On the densities of states near the Fermi level of crystals of space group P3m1

The densities of states near the Fermi level of 10 crystals of space group P3m1 were calculated with SCAN by means of VASP. The values are reported in the table below. Relaxation of the crystal structures had been carried out with r2SCAN before the present calculations were made. The mean atomic mass given in the table is not a result of the calculations but follows directly from the formula.

<table>
<tr><th>crystal</th><th>DOS within 0.2 eV of the Fermi level (states/eV per atom)</th><th>mean atomic mass (u)</th></tr>
<tr><td>InAu3Pd</td><td>0.347</td><td>162.4</td></tr>
<tr><td>InCuAu2Sn</td><td>0.303</td><td>138.2</td></tr>
<tr><td>ZrTa2MoC2</td><td>0.561</td><td>95.5</td></tr>
<tr><td>Ta2VMoC2</td><td>0.417</td><td>88.8</td></tr>
<tr><td>HfNbWC3</td><td>0.338</td><td>81.9</td></tr>
<tr><td>Ni3Pt2Si3Ge2</td><td>0.439</td><td>79.6</td></tr>
<tr><td>ZrNbWC3</td><td>0.342</td><td>67.3</td></tr>
<tr><td>TiNbWC3</td><td>0.359</td><td>60.1</td></tr>
<tr><td>VWSi2C4</td><td>0.301</td><td>42.4</td></tr>
<tr><td>Ti2VSiC4</td><td>0.406</td><td>27.9</td></tr>
</table>

When the entries are compared, no systematic connection is found between the density of states near the Fermi level and the mean atomic mass. The highest density of states near the Fermi level in the table is found for ZrTa2MoC2 (0.561 states/eV per atom), and the lowest density of states near the Fermi level for VWSi2C4 (0.301 states/eV per atom).